Films that contain carbon: work function and density of states near the Fermi level

The table lists the work function and density of states near the Fermi level of 17 films that contain carbon, which we calculate with PBEsol in Quantum ESPRESSO 7.5.

```
crystal          crystal structure                    film  work function (eV)  DOS within 0.2 eV of the Fermi level (states/eV per atom)
Zr5C2N3(100)                  C2/m                  10.9 Å               2.613                                                      0.289
ZrVC2(10-10)                  R-3m                   3.6 Å               3.329                                                      0.399
MgBC(11-20)                  P-6m2                  10.0 Å               3.425                                                      0.200
Hf4CN(010)                    Cmmm                  11.3 Å               3.495                                                      0.733
TaNbC(11-20)                     –  9 Å, Ta at the surface               3.559                                                      0.589
Ta2NbC3(001)                  Cmcm                   6.7 Å               3.581                                                      0.354
Hf5TiC6(100)                  C2/m                   4.8 Å               3.661                                                      0.446
TiNb3CN3(11-20)                R3m                   7.7 Å               3.711                                                      0.419
TiVCN(11-20)                   R3m                   7.4 Å               3.778                                                      0.543
Ta2Nb2C3(11-20)                R3m                   6.2 Å               3.904                                                      0.710
TaNbC2(11-20)                P-6m2                   5.5 Å               4.111                                                      0.262
HfTiC2(110)                 P4/mmm                   6.7 Å               4.140                                                      0.207
Si9C(100)                     Imm2                   5.5 Å               4.383                                                      0.237
SnC(001)                      Pnnm                   5.3 Å               4.436                                                      0.488
Si5Ge3C2(100)                I-4m2                   3.6 Å               4.485                                                      0.192
TaMoSi2GeC(100)                  –   8 Å, C at the surface               4.624                                                      0.520
Si2C(10-10)                  P-3m1                  11.1 Å               4.815                                                      0.217
```

Si2C(10-10) shows the largest work function in the table (4.815 eV), while Zr5C2N3(100) shows the smallest (2.613 eV). Sorting by the density of states near the Fermi level leaves the work function without any clear pattern.